**Table of density of states near the Fermi level and maximum atomic spin moment for films with (100) faces that contain ruthenium**

The table lists the density of states near the Fermi level and maximum atomic spin moment of 6 films with (100) faces that contain ruthenium. All values come from calculations with r2SCAN in VASP. A separate method, PBEsol, supplies the relaxed crystal structures used here.

```
crystal	crystal structure	film	DOS within 0.2 eV of the Fermi level (states/eV per atom)	max. spin moment of an atom (μB)
CoRuSi2(100)	P2_1	9.1 Å	0.409	0.6
CoRuSiGe(100)	P2_1	9.3 Å	0.474	0.9
Co3IrRu2(100)	–	9 Å, Ir at the surface	1.053	1.9
CoNi2Cu2Ru(100)	–	12 Å, Ru at the surface	0.737	1.9
Co5Ru(100)	C2/m	18.3 Å	0.776	2.0
Co2Ru(100)	C2/m	9.0 Å	1.166	2.0
```

A higher density of states near the Fermi level generally goes along with a larger maximum atomic spin moment in this table, although the trend is not strict. Against the trend, the maximum atomic spin moment of Co3IrRu2(100) is smaller than that of Co5Ru(100), 1.9 μB against 2.0 μB, although its density of states near the Fermi level is higher, 1.053 states/eV per atom against 0.776 states/eV per atom.